Band gap, ionisation energy, surface energy and electron affinity of films that contain caesium

Collected below are 7 films that contain caesium and their band gap, ionisation energy, surface energy and electron affinity, each value the result of a PBEsol calculation in GPAW 26.7.0.

| crystal | crystal structure | film | band gap (eV) | ionisation energy (eV) | surface energy (J/m²) | electron affinity (eV) |
|---|---|---|---|---|---|---|
| Cs2TeI6(111) | Fm-3m | 20.1 Å | 1.256 | 5.65 | 0.06 | 4.40 |
| Cs2GeCl6(111) | Fm-3m | 17.7 Å | 2.228 | 6.54 | 0.07 | 4.31 |
| CsBaI3(010) | Pnma | 5.2 Å | 4.108 | 6.39 | 0.14 | 2.28 |
| Cs4CuRhC4(11-20) | P-3m1 | 5.6 Å | 0.650 | 1.40 | 0.15 | 0.75 |
| CsHF2(100) | I4/mcm | 15.3 Å | 6.407 | 7.50 | 0.16 | 1.09 |
| CsCl(110) | CsCl type | 11.5 Å | 4.477 | 5.44 | 0.17 | 0.97 |
| Cs2Te(010) | Pnma | 8.6 Å | 1.454 | 3.15 | 0.21 | 1.69 |

CsHF2(100) tops the list for band gap with 6.407 eV, while Cs4CuRhC4(11-20) comes last with 0.650 eV. Where the ionisation energy is higher, the band gap is mostly larger too. Not every pair fits. With an ionisation energy of 6.54 eV, Cs2GeCl6(111) is ahead of CsCl(110) at 5.44 eV, but its band gap of 2.228 eV is smaller than the 4.477 eV of CsCl(110).